# Results for crystals of space group I4/mmm: volumes per atom

Below, the volumes per atom are listed for 17 crystals of space group I4/mmm. These values were obtained from calculations with PBE in VASP 6.6.1. The mean atomic mass is listed for reference. It follows from the formula and is not a result of the calculations.

| crystal | mean atomic mass (u) | volume per atom (Å³) |
|---|---|---|
| Li4GeN2 | 18.34 | 10.04 |
| HfGa2Te3 | 116.79 | 35.43 |
| Li2GeN | 25.13 | 21.70 |
| Rb2NaPt | 97.25 | 37.60 |
| Be | 9.01 | 7.89 |
| Pd2PtS3 | 84.02 | 17.74 |
| Si4B | 24.63 | 16.65 |
| Sb2Se3 | 96.09 | 27.83 |
| Co2Si | 48.65 | 10.74 |
| BaCa2 | 72.50 | 49.32 |
| FeB3 | 22.07 | 6.77 |
| ZrB3 | 30.91 | 10.41 |
| Sn3PbSe4 | 109.90 | 28.43 |
| CaSn2 | 92.50 | 29.14 |
| Si3Sb | 51.50 | 18.84 |
| ZrTi3C4 | 35.36 | 10.97 |
| Al2H | 18.32 | 18.72 |

Of all crystals listed, BaCa2 has the largest volume per atom, at 49.32 Å³, and FeB3 the smallest, at 6.77 Å³. The volume per atom and the mean atomic mass broadly rise together: the crystals with a larger volume per atom mostly have a higher mean atomic mass.

An exception is seen with Al2H and ZrB3: Al2H has the larger volume per atom (18.72 Å³ against 10.41 Å³), yet its mean atomic mass (18.32 u) is lower than that of ZrB3 (30.91 u). BaCa2 and Sn3PbSe4 also depart from the tendency. Of the two, the larger volume per atom belongs to BaCa2 (49.32 Å³ versus 28.43 Å³), whereas the mean atomic mass of BaCa2, 72.50 u, is lower than the 109.90 u of Sn3PbSe4. The 3 crystals that contain boron have a mean volume per atom of 11.28 Å³, and the others one of 23.17 Å³.